Below are the substitution energy, change in volume per atom and distance to the site's neighbours of 12 point defects in crystals that contain germanium. All values come from SevenNet-0 calculations run in SevenNet 0.13.0.

<table>
<tr><th>crystal</th><th>crystal structure</th><th>defect</th><th>substitution energy (eV)</th><th>change in volume (%)</th><th>mean distance to neighbours (Å)</th></tr>
<tr><td>SiGe</td><td>zinc blende</td><td>Li-doped, cell of 54 atoms</td><td>0.81</td><td>0.512</td><td>2.47</td></tr>
<tr><td>Fe2CoGe</td><td>F-43m</td><td>Mn-doped, cell of 32 atoms</td><td>0.03</td><td>-0.132</td><td>2.46</td></tr>
<tr><td>GeSn</td><td>wurtzite</td><td>Pb-doped, cell of 36 atoms</td><td>0.38</td><td>0.709</td><td>2.81</td></tr>
<tr><td>Si9Ge</td><td>Imm2</td><td>Ga-doped, cell of 30 atoms</td><td>0.08</td><td>0.684</td><td>2.43</td></tr>
<tr><td>Ge7C</td><td>P3m1</td><td>In-doped, cell of 32 atoms</td><td>0.59</td><td>1.229</td><td>2.17</td></tr>
<tr><td>Ni2Ge</td><td>P6_3/mmc</td><td>Al-doped, cell of 36 atoms</td><td>-0.83</td><td>-0.308</td><td>2.54</td></tr>
<tr><td>SiGe5</td><td>Imm2</td><td>In-doped, +1% biaxial strain in the (001) plane, cell of 30 atoms</td><td>0.62</td><td>1.213</td><td>2.60</td></tr>
<tr><td>MoSiGe</td><td>I4mm</td><td>Sn-doped, cell of 27 atoms</td><td>1.02</td><td>1.501</td><td>2.75</td></tr>
<tr><td>Si2Ge</td><td>P-3m1</td><td>As-doped, −1.2% biaxial strain in the (0001) plane, cell of 54 atoms</td><td>-0.05</td><td>0.197</td><td>2.45</td></tr>
<tr><td>Si5GeN8</td><td>R-3m</td><td>Ce-doped, cell of 56 atoms</td><td>0.57</td><td>3.558</td><td>2.13</td></tr>
<tr><td>GeO2</td><td>Pbcn</td><td>N-doped, cell of 24 atoms</td><td>4.63</td><td>0.968</td><td>1.96</td></tr>
<tr><td>Cu3Ge</td><td>P6_3/mmc</td><td>Ni-doped, cell of 24 atoms</td><td>-0.39</td><td>-0.730</td><td>2.60</td></tr>
</table>

There is a positive tendency: where the change in volume per atom is larger, the substitution energy is usually higher. Ce-doped Si5GeN8 is an exception to this: its change in volume per atom is larger than that of N-doped GeO2 (3.558 % against 0.968 %), yet its substitution energy is lower (0.57 eV against 4.63 eV). The comparison of Pb-doped GeSn with Li-doped SiGe gives another exception. Although Pb-doped GeSn has a larger change in volume per atom (0.709 % versus 0.512 %), its substitution energy is lower: 0.38 eV against 0.81 eV for Li-doped SiGe. Of the crystals in the table, Ce-doped Si5GeN8 has the largest change in volume per atom, at 3.558 %, and Ni-doped Cu3Ge has the smallest change in volume per atom, at -0.730 %. A mean change in volume per atom of 1.278 % is found for the 6 crystals that contain silicon. The other crystals average 0.289 %. The energies refer to neutral defects and to exchange of atoms with the pure elements.